## Computed lattice parameter a and minimum direct gap, crystals of space group R3c

Entries: 10 crystals of space group R3c. Columns: lattice parameter a and minimum direct gap, as calculated with r2SCAN in GPAW. Only the mean atomic mass is not computed here. It is derived from the formula.

```
crystal	a (Å)	mean atomic mass (u)	minimum direct gap (eV)
TiRuO3	4.8699	39.39	0.63
GaInS3	6.3857	56.14	0.94
BiFeO3	5.5896	62.56	1.97
ZnGeO3	5.0190	37.20	2.35
AlInO3	5.1484	37.96	3.15
ScInO3	5.4129	41.55	3.52
AlBiO3	5.3871	56.79	3.53
ScBiO3	5.7631	60.39	3.69
HfZnO3	5.2869	58.37	4.27
ScAlO3	5.0753	23.99	5.35
```

Where the lattice parameter a is larger, the mean atomic mass is higher in most cases. GaInS3 and BiFeO3 run against this: GaInS3 has the larger lattice parameter a (6.3857 Å against 5.5896 Å), yet its mean atomic mass is lower, 56.14 u against 62.56 u.